This table holds the longitudinal speed of sound, minimum direct gap and elastic constant C33 of 18 crystals that contain sulfur. The numbers come from PBEsol calculations run in SIESTA 5.4.2.

```
crystal     structure  longitudinal speed of sound (km/s)  minimum direct gap (eV)  C33 (GPa)
Mg7Se2S5        I-4m2                                 5.6                      2.9         63
CaHfSO2        P4/mmm                                 6.3                      2.7        200
NaGaS2         I4/mcm                                 4.4                      2.5        134
BaNa4S2Cl2     P4/mmm                                 3.8                      2.4         35
Ba3SeS2         P-6m2                                 4.0                      2.3         86
InPS4             I-4                                 3.7                      2.2         38
HfTiS4            I-4                                 2.6                      1.9         32
Hf2SN2       P6_3/mmc                                 5.4                      1.9        285
ScAgS2           P3m1                                 4.8                      1.9        140
Y2S3            P-3m1                                 5.0                      1.9         86
Ga2SiS          I-42d                                 5.4                      1.4         99
Ga2CS            P3m1                                 5.9                      1.3        161
Mg2TeS         P4/mmm                                 5.4                      1.2        128
MgCd2SeS2        P3m1                                 4.3                      1.1         88
SrAg2S2         P-3m1                                 4.3                      0.9        104
Cd2SeS          I-42d                                 3.9                      0.9         72
GaCu2BS4        I-42m                                 6.2                      0.8        144
Zn4TeS3          P3m1                                 4.7                      0.3        124
```

HfTiS4 has the lowest longitudinal speed of sound of all entries. CaHfSO2 has the highest longitudinal speed of sound. Crystals with a higher longitudinal speed of sound tend to have a higher elastic constant C33 as well. The trend is not strict. For Mg7Se2S5 the longitudinal speed of sound is 5.6 km/s, for NaGaS2 it is 4.4 km/s. So Mg7Se2S5 has the higher longitudinal speed of sound. But the elastic constant C33 of Mg7Se2S5 (63 GPa) is lower than that of NaGaS2 (134 GPa). Compare Y2S3 with SrAg2S2 as well. The longitudinal speed of sound is 5.0 km/s for Y2S3 and 4.3 km/s for SrAg2S2. So Y2S3 has the higher longitudinal speed of sound. But the elastic constant C33 of Y2S3 (86 GPa) is lower than that of SrAg2S2 (104 GPa). This is a further exception. The mean longitudinal speed of sound is 5.5 km/s for the 4 crystals that contain gallium. It is 4.6 km/s for the remaining crystals.